The following values of the minimum direct gaps refer to 7 crystals of space group I-42m that contain sulfur and were obtained from HSE06@PBE calculations performed with GPAW. The calculations start from structures that had already been relaxed at the PBEsol level. The column giving the mean atomic mass follows from the formula and therefore carries no computational uncertainty.

```
crystal    minimum direct gap (eV)  mean atomic mass (u)
ZnAg2SnS4                     1.21                  66.0
KAg2PS4                       2.76                  51.8
RbAg2PS4                      2.78                  57.6
CsAg2PS4                      2.85                  63.5
LiAg2PS4                      2.95                  47.7
NaAg2PS4                      3.16                  49.7
MgZn3S4                       3.62                  43.6
```

Among the crystals listed, MgZn3S4 has the largest minimum direct gap, at 3.62 eV, and ZnAg2SnS4 the smallest, at 1.21 eV. The minimum direct gap and the mean atomic mass tend to move in opposite directions: where the minimum direct gap is larger, the mean atomic mass is mostly lower.

An exception is CsAg2PS4 compared with KAg2PS4: its minimum direct gap is larger, 2.85 eV against 2.76 eV, yet its mean atomic mass, 63.5 u, is higher than the 51.8 u of KAg2PS4. Going down the group in the series LiAg2PS4 2.95 eV, NaAg2PS4 3.16 eV, KAg2PS4 2.76 eV, RbAg2PS4 2.78 eV, CsAg2PS4 2.85 eV, the minimum direct gap neither rises nor falls consistently.

The calculations do not show that every one of these crystals can be produced, and a number of them are purely hypothetical.